### Computed volume per atom and Poisson's ratio of crystals that contain fluorine

This table holds 9 crystals that contain fluorine. Its columns give the volume per atom and Poisson's ratio. All values came from SevenNet-0 calculations in SevenNet 0.13.0.

```json
[
  {"crystal": "Rb4ClF3", "structure": "Pm-3m", "volume per atom (Å³)": 27.998, "Poisson's ratio": 0.245},
  {"crystal": "KYF4", "structure": "R-3m", "volume per atom (Å³)": 16.459, "Poisson's ratio": 0.280},
  {"crystal": "KNiF3", "structure": "cubic perovskite", "volume per atom (Å³)": 13.511, "Poisson's ratio": 0.295},
  {"crystal": "Cs3KP2O6F2", "structure": "Pmn2_1", "volume per atom (Å³)": 20.773, "Poisson's ratio": 0.304},
  {"crystal": "BaSrPbF6", "structure": "P3m1", "volume per atom (Å³)": 18.473, "Poisson's ratio": 0.315},
  {"crystal": "BaPb3HF7", "structure": "Amm2", "volume per atom (Å³)": 18.391, "Poisson's ratio": 0.341},
  {"crystal": "MgIn2N2F2", "structure": "F-43m", "volume per atom (Å³)": 14.999, "Poisson's ratio": 0.360},
  {"crystal": "BaZnNF", "structure": "P4/nmm", "volume per atom (Å³)": 16.785, "Poisson's ratio": 0.364},
  {"crystal": "TiTl2F6", "structure": "P-3m1", "volume per atom (Å³)": 17.451, "Poisson's ratio": 0.372}
]
```

Knowing the volume per atom did not help to predict the Poisson's ratio here. The two were not clearly related. The Poisson's ratio was highest for TiTl2F6 (0.372) and lowest for Rb4ClF3 (0.245). KYF4 and BaZnNF had nearly the same volume per atom, 16.459 Å³ and 16.785 Å³. Their Poisson's ratio differed clearly: 0.280 against 0.364.